## Calculated Debye temperature, volume per atom, longitudinal speed of sound and Poisson's ratio of crystals that contain nickel

The table holds Debye temperature, volume per atom, longitudinal speed of sound and Poisson's ratio for 10 crystals that contain nickel. The values come from EAM calculations run in LAMMPS.

```
crystal,elastic Debye temperature (K),volume per atom (Å³),longitudinal speed of sound (km/s),Poisson's ratio
NiCu2Ag (R3m),249.36,13.35,4.114,0.388
FeNi2Pt2 (Imm2),258.42,12.37,4.081,0.383
FeNiPt2 (P4/mmm),262.95,12.73,4.160,0.381
Fe3Ni2Pt (C2/m),298.30,11.54,4.408,0.369
NiPd (Fd-3m),307.59,13.21,4.610,0.358
Co3Ni3Pt2 (C2/m),322.11,11.69,4.621,0.357
NiAg (P3m1),271.78,14.49,4.162,0.354
CoNiCuPd (Pmm2),320.72,12.35,4.633,0.352
Ni2Mo (P6_3/mmc),363.50,12.78,5.058,0.330
NiCu (P4/mmm),426.16,11.34,5.229,0.281
```

Of all entries, NiCu has the highest longitudinal speed of sound, at 5.229 km/s, and FeNi2Pt2 the lowest, at 4.081 km/s. The tendency is clear but not strict: a higher longitudinal speed of sound usually means a higher Debye temperature. NiCu2Ag goes against this: its longitudinal speed of sound is higher than that of FeNi2Pt2 (4.114 km/s against 4.081 km/s), yet its Debye temperature is lower (249.36 K against 258.42 K). Averaged over the 3 crystals that contain iron, the longitudinal speed of sound is 4.216 km/s. For the remaining crystals it is 4.632 km/s.